**Comparison of crystals that contain nickel by calculated densities of states near the Fermi level**

Listed below are the densities of states near the Fermi level of 7 crystals that contain nickel, as calculated with PBE in Elk 10.4.9. Prior to these calculations, the structures were relaxed with LDA. No calculation is required for the mean atomic mass, which is determined by the formula.

| crystal | structure | mean atomic mass (u) | DOS within 0.2 eV of the Fermi level (states/eV per atom) |
|---|---|---|---|
| NiRu | P4/mmm | 79.9 | 1.3 |
| Mn6NiIrN2 | P4/mmm | 60.9 | 1.2 |
| MnNi | P4/mmm | 56.8 | 0.8 |
| Ni2B | I4/mcm | 42.7 | 0.6 |
| AlNi | CsCl type | 42.8 | 0.4 |
| NiSi | P4/mmm | 43.4 | 0.4 |
| NiCu3Ag2Sn2 | Pm | 87.8 | 0.3 |

Values of the density of states near the Fermi level range from 0.3 states/eV per atom for NiCu3Ag2Sn2 to 1.3 states/eV per atom for NiRu. No clear relation between mean atomic mass and density of states near the Fermi level is apparent in this table.